Computed with PBE+U (VASP): volume per atom, maximum atomic spin moment and formation energy for 15 crystals of space group R-3. The mean atomic mass needs no calculation, just the formula.

```json
[
  {"crystal": "BaCo2Bi2O8", "mean atomic mass (u)": 61.6, "volume per atom (Å³)": 15.8, "max. spin moment of an atom (μB)": 2.66, "formation energy (eV/atom)": -1.523},
  {"crystal": "CrCuAg6F12", "mean atomic mass (u)": 49.5, "volume per atom (Å³)": 15.6, "max. spin moment of an atom (μB)": 2.92, "formation energy (eV/atom)": -1.723},
  {"crystal": "V3HgO7", "mean atomic mass (u)": 42.3, "volume per atom (Å³)": 13.6, "max. spin moment of an atom (μB)": 1.00, "formation energy (eV/atom)": -2.078},
  {"crystal": "BaCr2Co2O8", "mean atomic mass (u)": 37.5, "volume per atom (Å³)": 12.8, "max. spin moment of an atom (μB)": 2.04, "formation energy (eV/atom)": -1.939},
  {"crystal": "SrNi2As2O8", "mean atomic mass (u)": 37.1, "volume per atom (Å³)": 12.6, "max. spin moment of an atom (μB)": 1.79, "formation energy (eV/atom)": -1.929},
  {"crystal": "BaCr2Fe2O8", "mean atomic mass (u)": 37.0, "volume per atom (Å³)": 13.4, "max. spin moment of an atom (μB)": 4.25, "formation energy (eV/atom)": -2.084},
  {"crystal": "Mn3CdO7", "mean atomic mass (u)": 35.4, "volume per atom (Å³)": 12.5, "max. spin moment of an atom (μB)": 3.17, "formation energy (eV/atom)": -1.762},
  {"crystal": "Cr3CdO7", "mean atomic mass (u)": 34.6, "volume per atom (Å³)": 12.7, "max. spin moment of an atom (μB)": 2.24, "formation energy (eV/atom)": -1.873},
  {"crystal": "VFeO3", "mean atomic mass (u)": 31.0, "volume per atom (Å³)": 10.6, "max. spin moment of an atom (μB)": 4.24, "formation energy (eV/atom)": -2.125},
  {"crystal": "TiNiO3", "mean atomic mass (u)": 30.9, "volume per atom (Å³)": 10.4, "max. spin moment of an atom (μB)": 1.78, "formation energy (eV/atom)": -2.610},
  {"crystal": "KVNiO4", "mean atomic mass (u)": 30.4, "volume per atom (Å³)": 15.5, "max. spin moment of an atom (μB)": 1.78, "formation energy (eV/atom)": -2.100},
  {"crystal": "SrFe2P2O8", "mean atomic mass (u)": 29.9, "volume per atom (Å³)": 12.1, "max. spin moment of an atom (μB)": 3.77, "formation energy (eV/atom)": -2.499},
  {"crystal": "NaTi2Cr6O13", "mean atomic mass (u)": 29.0, "volume per atom (Å³)": 11.4, "max. spin moment of an atom (μB)": 3.10, "formation energy (eV/atom)": -2.559},
  {"crystal": "CaMn3O7", "mean atomic mass (u)": 28.8, "volume per atom (Å³)": 12.8, "max. spin moment of an atom (μB)": 3.16, "formation energy (eV/atom)": -2.159},
  {"crystal": "MgMnC2O6", "mean atomic mass (u)": 19.9, "volume per atom (Å³)": 10.2, "max. spin moment of an atom (μB)": 4.66, "formation energy (eV/atom)": -2.237}
]
```

BaCo2Bi2O8 tops the table in volume per atom with 15.8 Å³, while MgMnC2O6 sits at the bottom with 10.2 Å³. Where the formation energy is higher, the volume per atom is mostly larger as well. An exception: Mn3CdO7 has a higher formation energy than KVNiO4 (-1.762 eV/atom, -2.100 eV/atom), and still its volume per atom is smaller (12.5 Å³, 15.5 Å³). The formation energy of VFeO3 and KVNiO4 is nearly the same, -2.125 eV/atom vs -2.100 eV/atom, while the volume per atom is 10.6 Å³ vs 15.5 Å³.